Listed below are the band gap, electron affinity and ionisation energy of 12 films that contain arsenic. All values were calculated with r2SCAN using GPAW 26.7.0. The crystal structures were relaxed with PBE before these calculations.

\begin{tabular}{lrrrrr}
\hline
crystal & crystal structure & film & band gap (eV) & electron affinity (eV) & ionisation energy (eV) \\
\hline
K2PdAs2(100) & Cmcm & 6.6 Å & 0.80 & 1.012 & 1.8 \\
InBBiAs(11-20) & R3m & 4.1 Å & 0.96 & 3.969 & 4.9 \\
AlGaAsN(11-20) & P3m1 & 5.4 Å & 0.76 & 4.581 & 5.3 \\
Al2GaAsP2(11-20) & P3m1 & 7.9 Å & 1.57 & 4.173 & 5.7 \\
AlGa5As6(010) & Cm & 6.1 Å & 0.63 & 4.774 & 5.4 \\
AlInAsP(11-20) & R3m & 12.4 Å & 1.36 & 3.999 & 5.4 \\
GaInAsN(11-20) & P3m1 & 7.6 Å & 0.77 & 4.552 & 5.3 \\
BaRu2As2(101) & I4/mmm & 4.0 Å & 0.18 & 4.146 & 4.3 \\
Al5As2P3(100) & Imm2 & 4.0 Å & 2.51 & 3.630 & 6.1 \\
Ga5SbAs4(010) & Cm & 8.3 Å & 1.37 & 3.776 & 5.1 \\
InAs(110) & zinc blende & 13.1 Å & 0.77 & 4.343 & 5.1 \\
GaAs(110) & zinc blende & 6.1 Å & 0.60 & 4.681 & 5.3 \\
\hline
\end{tabular}

Where the electron affinity is larger, the band gap is usually smaller. An exception is Al2GaAsP2(11-20): its electron affinity is larger than that of K2PdAs2(100) (4.173 eV against 1.012 eV), yet its band gap is larger (1.57 eV against 0.80 eV).